This table collects 9 crystals of two elements together with their minimum optical phonon frequency and mean nearest-neighbour distance. The values come from calculations with Tersoff, run in LAMMPS 22 Jul 2025. The mean atomic mass only depends on which atoms are in the formula, so it is not part of the calculated results.

| crystal | min. optical phonon at Γ (cm⁻¹) | mean nearest-neighbour distance (Å) | mean atomic mass (u) |
|---|---|---|---|
| Si3Ge5 (Pmm2) | 116.4 | 2.4053 | 56 |
| SiGe (Ama2) | 125.7 | 2.3794 | 50 |
| Si5Ge3 (Cm) | 136.1 | 2.3754 | 45 |
| GaN (wurtzite) | 153.7 | 1.9479 | 42 |
| Si3Ge (R3m) | 144.3 | 2.3640 | 39 |
| Si3Ge (Pmc2_1) | 120.9 | 2.3647 | 39 |
| Si3Ge (P2/m) | 133.3 | 2.3613 | 39 |
| Si11Ge (Cm) | 132.8 | 2.3545 | 32 |
| SiC (Amm2) | 275.5 | 1.7787 | 20 |

- The minimum optical phonon frequency runs from 116.4 cm⁻¹ for Si3Ge5 up to 275.5 cm⁻¹ for SiC.
- Crystals with a larger mean nearest-neighbour distance mostly have a lower minimum optical phonon frequency.
- Here is one case that does not fit: the mean nearest-neighbour distance is 2.3754 Å for Si5Ge3 and 2.3545 Å for Si11Ge, while the minimum optical phonon frequency is 136.1 cm⁻¹ for Si5Ge3 and 132.8 cm⁻¹ for Si11Ge, so Si5Ge3 has the higher minimum optical phonon frequency of the two.